Computed maximum shift of a host atom and maximum gap near the Fermi level for a set of point defects in crystals that contain aluminium

The table below lists the maximum shift of a host atom and maximum gap near the Fermi level of 9 point defects in crystals that contain aluminium, all calculated with r2SCAN in the unnamed plane-wave code.

\begin{tabular}{lrrrr}
\hline
crystal & crystal structure & defect & max. shift of a host atom (Å) & max. gap near the Fermi level (eV) \\
\hline
AlGa2InO6 & Cm & In-on-Ga antisite (site 2 of 2), cell of 30 atoms & 0.46 & 2.577 \\
AlIn3N4 & P3m1 & N vacancy (site 1 of 4), cell of 31 atoms & 0.18 & 1.099 \\
Al2Ga2GeO8 & C2/m & Ge interstitial, cell of 27 atoms & 1.87 & 1.552 \\
Al3Ga4As7 & R3m & Ga vacancy (site 3 of 4), cell of 55 atoms & 0.23 & 0.867 \\
AlGa2In3P6 & P31m & In-on-P antisite (next to 1 Al and 3 In), cell of 36 atoms & 0.35 & 0.239 \\
AlP & zinc blende & H interstitial, cell of 55 atoms & 0.60 & 1.883 \\
ScAl3C3 & P6\_3/mmc & C vacancy (3-fold site), cell of 55 atoms & 0.22 & 0.677 \\
GaAlN2 & P3m1 & Cu interstitial, +2\% biaxial strain in the (0001) plane, cell of 33 atoms & 0.12 & 2.598 \\
AlGaSbP & Cm & Al-on-Ga antisite, −1.5\% biaxial strain in the (10-10) plane, cell of 36 atoms & 0.03 & 0.553 \\
\hline
\end{tabular}

Among all entries, the largest maximum gap near the Fermi level is found for the Cu interstitial in GaAlN2 and the smallest maximum gap near the Fermi level for the In-on-P antisite in AlGa2In3P6, with values of 2.598 eV and 0.239 eV respectively. No clear relation between the maximum shift of a host atom and the maximum gap near the Fermi level is apparent in this table.